# Band gap, minimum optical phonon frequency, maximum zone-centre phonon frequency without LO shift and formation energy for crystals that contain gallium

I calculated the band gap, minimum optical phonon frequency, maximum zone-centre phonon frequency without LO shift and formation energy of 9 crystals that contain gallium with PBE, using the unnamed code, and put the results in the table below.

| crystal | band gap (eV) | min. optical phonon at Γ (cm⁻¹) | max. phonon at Γ, no LO shift (cm⁻¹) | formation energy (eV/atom) |
|---|---|---|---|---|
| SrZrGa2Ag2 (Imm2) | 0.000 | 53.1 | 189.52 | -0.2719 |
| Ta2GaMo (Heusler) | 0.000 | 92.2 | 201.76 | 0.0129 |
| BaCaGa4 (Pmmm) | 0.000 | 56.2 | 222.37 | -0.4687 |
| Ga2CdSe4 (I-4) | 1.342 | 62.5 | 238.86 | -0.6271 |
| Ga3InAs4 (Amm2) | 0.000 | 46.1 | 240.05 | -0.3022 |
| Ga2InAs3 (Imm2) | 0.000 | 58.8 | 245.48 | -0.3028 |
| YGaIn2N4 (Cm) | 0.422 | 85.9 | 604.71 | -0.3475 |
| Mn6GaAuC2 (P4/mmm) | 0.000 | 91.8 | 660.14 | -0.1051 |
| ScAl2GaO6 (R3) | 4.467 | 182.4 | 668.67 | -2.7712 |

Ta2GaMo has the highest formation energy in the table at 0.0129 eV/atom, and ScAl2GaO6 has the lowest formation energy at -2.7712 eV/atom. I see a tendency for a higher formation energy to come with a smaller band gap, with a few entries that don't follow it. I'd point to YGaIn2N4 and BaCaGa4 as one exception. The formation energy is -0.3475 eV/atom for YGaIn2N4 and -0.4687 eV/atom for BaCaGa4, while the band gap is 0.422 eV for YGaIn2N4 and 0.000 eV for BaCaGa4, so the band gap of YGaIn2N4 is larger despite its higher formation energy.